Lattice parameters a of crystals of space group Pmm2 that contain phosphorus

In this example, 6 crystals of space group Pmm2 that contain phosphorus are compared. Their lattice parameters a were calculated with rSCAN, using VASP 6.6.1. Unlike the other values, the mean atomic mass is not a calculated result. It is taken from the formula.

| crystal | mean atomic mass (u) | a (Å) |
|---|---|---|
| AlGaBiP | 84.2 | 4.157 |
| Al4SbAs2P | 51.3 | 4.064 |
| Al3InSbP3 | 51.3 | 4.061 |
| AlAsPN | 36.7 | 3.308 |
| AlGaPN | 35.4 | 3.482 |
| AlBPN | 20.7 | 2.716 |

The largest lattice parameter a in the table is found for AlGaBiP (4.157 Å), and the smallest lattice parameter a for AlBPN (2.716 Å). When the crystals are compared in pairs, the one with the higher mean atomic mass usually also has the larger lattice parameter a. An exception to this tendency is formed by AlAsPN and AlGaPN. The mean atomic mass of AlAsPN is higher (36.7 u against 35.4 u), yet its lattice parameter a (3.308 Å) is smaller than that of AlGaPN (3.482 Å).